### Crystals of space group I-4: maximum atomic spin moments

I computed maximum atomic spin moments for 9 crystals of space group I-4 with r2SCAN, using VASP 6.6.1. The results are in the table. The structures were relaxed beforehand with PBE+U. I took the mean atomic mass from the formula, not from the calculations.

\begin{tabular}{lrr}
\hline
crystal & mean atomic mass (u) & max. spin moment of an atom (μB) \\
\hline
CaVCu2F8 & 31 & 1.9 \\
NaCr4F13 & 27 & 2.9 \\
KCr4F13 & 27 & 2.9 \\
ZrMnCu2F8 & 35 & 4.7 \\
RbCr4F13 & 30 & 2.9 \\
NaNi4F13 & 28 & 2.1 \\
TiMnAg2F8 & 39 & 4.6 \\
KMn4F13 & 28 & 3.8 \\
BaV4In2O12 & 40 & 0.0 \\
\hline
\end{tabular}

In this table the mean atomic mass does not follow the maximum atomic spin moment in any clear way. ZrMnCu2F8 has the largest maximum atomic spin moment in the table, 4.7 μB. BaV4In2O12 has the smallest, 0.0 μB.